# Computed minimum optical phonon frequency, shear modulus, elastic constant C33 and elastic constant C13 for crystals that contain silver

The following table summarizes the minimum optical phonon frequency, shear modulus, elastic constant C33 and elastic constant C13 of 14 crystals that contain silver, as calculated with UPET at the PET-OMat-S level.

| crystal | structure | min. optical phonon at Γ (cm⁻¹) | shear modulus (GPa) | C33 (GPa) | C13 (GPa) |
|---|---|---|---|---|---|
| MnCuAgSnSe4 | I-4 | 40.8 | 16 | 62 | 42 |
| ZnCuAgSiTe4 | I-4 | 42.0 | 20 | 64 | 37 |
| InAgSe2 | P3m1 | 32.4 | 12 | 64 | 26 |
| AlGaAg | R-3m | 31.5 | 10 | 80 | 47 |
| VAg8 | I4/mmm | 81.3 | 23 | 94 | 79 |
| Y2CoAg | P4/mmm | 86.2 | 32 | 98 | 52 |
| Y2AlAg5 | R-3m | 34.3 | 7 | 104 | 64 |
| Sc2Ag2Sn | P4/mbm | 50.0 | 35 | 112 | 59 |
| Ag4TeSe5 | I4/m | 51.4 | 20 | 125 | 42 |
| SrCoAgAs2 | P4/nmm | 61.9 | 38 | 128 | 57 |
| AgPO3 | R-3 | 83.3 | 48 | 139 | 48 |
| NiAg | P4/mmm | 157.7 | 45 | 153 | 117 |
| Co2AgIr | P4/mmm | 89.7 | 69 | 210 | 153 |
| Ta2AgSb3 | P-4m2 | 76.9 | 58 | 230 | 79 |

A tendency for the minimum optical phonon frequency to be higher in crystals whose shear modulus is higher can be seen in the table. An exception is found for Ta2AgSb3 and Y2CoAg. The shear modulus of Ta2AgSb3 is higher (58 GPa against 32 GPa), yet its minimum optical phonon frequency is lower (76.9 cm⁻¹ against 86.2 cm⁻¹). The minimum optical phonon frequency ranges from 31.5 cm⁻¹ for AlGaAg to 157.7 cm⁻¹ for NiAg. For the 3 crystals that contain selenium, the minimum optical phonon frequency averages 41.5 cm⁻¹, against 72.3 cm⁻¹ for all other entries. The synthesizability of these crystals cannot be inferred from calculations of this kind, and a number of them exist only on paper.